The table lists the mean nearest-neighbour distance and phonon-limited resistivity at 300 K of 11 crystals of space group P-6m2, calculated with PBEsol in the unnamed plane-wave code.

<table>
<tr><th>crystal</th><th>mean nearest-neighbour distance (Å)</th><th>resistivity from phonons at 300 K (μΩ cm)</th></tr>
<tr><td>NbW2CN2</td><td>2.183</td><td>15</td></tr>
<tr><td>W2SiB</td><td>2.330</td><td>38</td></tr>
<tr><td>Nb2SiC</td><td>2.354</td><td>48</td></tr>
<tr><td>HfTaAlC</td><td>2.375</td><td>26</td></tr>
<tr><td>Nb2CN</td><td>2.183</td><td>33</td></tr>
<tr><td>Nb5MoN6</td><td>2.180</td><td>30</td></tr>
<tr><td>HfNbN2</td><td>2.211</td><td>24</td></tr>
<tr><td>Mo2BAs</td><td>2.339</td><td>21</td></tr>
<tr><td>Sr2NiCuP2</td><td>2.566</td><td>20</td></tr>
<tr><td>InPd2Sb</td><td>2.719</td><td>15</td></tr>
<tr><td>BaAlSi</td><td>2.830</td><td>74</td></tr>
</table>

For these crystals, the mean nearest-neighbour distance does not follow the phonon-limited resistivity at 300 K in any clear way. At the top of the range of mean nearest-neighbour distance is BaAlSi with 2.830 Å. At the bottom is Nb5MoN6 with 2.180 Å.

Whether each of these crystals can be made is not shown by calculations of this kind, and a few of them exist only on paper.